For 10 crystals of four elements, the band gap and effective electron mass were calculated with revTPSS in VASP. The results are given in the following table. Structural relaxation was carried out in advance with PBEsol, not with the method used for the values reported here.

\begin{tabular}{lrrr}
\hline
crystal & structure & band gap (eV) & electron mass (mₑ) \\
\hline
Na6AsPSe8 & P-4 & 0.8 & 0.455 \\
Ga2InAsP2 & Imm2 & 0.9 & 0.073 \\
AlGaIn2O6 & R3 & 2.2 & 0.219 \\
Sr2HfPbO6 & I4/m & 2.7 & 0.405 \\
AlGa2InO6 & R3 & 2.7 & 0.234 \\
CaSnPbCl6 & P312 & 3.1 & 0.638 \\
BaMo2PbO8 & I-4 & 3.2 & 1.290 \\
BaSrZr2O6 & Pmm2 & 3.3 & 0.568 \\
Li2TiSiO5 & P4/nmm & 3.5 & 1.989 \\
La2YScO6 & P2\_1/c & 4.4 & 1.495 \\
\hline
\end{tabular}

- A tendency is apparent: where the effective electron mass is larger, the band gap is usually larger as well.
- The tendency is not followed by Na6AsPSe8 and AlGaIn2O6. Here Na6AsPSe8 has the larger effective electron mass, 0.455 mₑ compared with 0.219 mₑ, while its band gap of 0.8 eV is smaller than the value of 2.2 eV for AlGaIn2O6.
- Averaged over the 3 crystals that contain indium, the effective electron mass is 0.175 mₑ. For the others, the average is 0.977 mₑ.
- The largest effective electron mass in the table belongs to Li2TiSiO5 (1.989 mₑ). The smallest belongs to Ga2InAsP2 (0.073 mₑ).